# Calculated band gaps of crystals of space group P3m1

For 7 crystals of space group P3m1, the band gaps come from calculations with LDA in FLEUR. The table collects them. All structures come from an earlier relaxation with r2SCAN. The mean atomic mass is not a result of the calculations. It follows from the formula.

| crystal | band gap (eV) | mean atomic mass (u) |
|---|---|---|
| Ti3Ta2Nb3C4 | 0.0 | 69.4 |
| PdTeSe | 0.0 | 104.3 |
| AlAgTe2 | 0.0 | 97.5 |
| AlIn5As2P4 | 0.2 | 72.9 |
| AlAgSe2 | 0.7 | 73.2 |
| AlAgO2 | 1.2 | 41.7 |
| AlAgS2 | 1.6 | 49.7 |

- The band gap and the mean atomic mass tend to move in opposite directions. A larger band gap usually comes with a lower mean atomic mass.
- AlAgSe2 and Ti3Ta2Nb3C4 go against this. AlAgSe2 has a larger band gap (0.7 eV against 0.0 eV), yet its mean atomic mass is higher (73.2 u against 69.4 u).
- Only one element differs along AlAgO2 1.2 eV, AlAgS2 1.6 eV, AlAgSe2 0.7 eV, AlAgTe2 0.0 eV, each time one row further down the group. The band gap goes up at some steps and down at others.